Surface energy and mean nearest-neighbour distance of films with (001) faces that contain silicon

The table lists surface energy and mean nearest-neighbour distance for 11 films with (001) faces that contain silicon. All values were calculated with PET-MAD-S 1.6 in UPET.

| crystal | crystal structure | film | surface energy (J/m²) | mean nearest-neighbour distance (Å) |
|---|---|---|---|---|
| FeSi(001) | P2_13 | 6.6 Å | 2.69 | 2.2866 |
| TiTa2Si6(001) | C222 | 6.6 Å | 2.32 | 2.5370 |
| Ta3Si5Ge(001) | C2 | 19.8 Å | 2.30 | 2.5678 |
| NbWSi4(001) | I4_1/amd | 16.0 Å | 2.06 | 2.5677 |
| TiMo2Si6(001) | C222 | 19.4 Å | 2.01 | 2.5116 |
| TiSi2(001) | Fddd | 10.6 Å | 1.95 | 2.4972 |
| W2MoSi6(001) | C222 | 19.9 Å | 1.87 | 2.5208 |
| Ti2WSi6(001) | C222 | 12.9 Å | 1.83 | 2.5416 |
| RhSi(001) | P2_1/c | 5.1 Å | 1.56 | 2.3846 |
| NiSi(001) | P2_13 | 11.2 Å | 0.94 | 2.3078 |
| CaSi(001) | Cmcm | 11.7 Å | 0.91 | 2.7362 |

Across these rows, mean nearest-neighbour distance and surface energy vary without a clear pattern. The surface energy ranges from 0.91 J/m² for CaSi(001) to 2.69 J/m² for FeSi(001).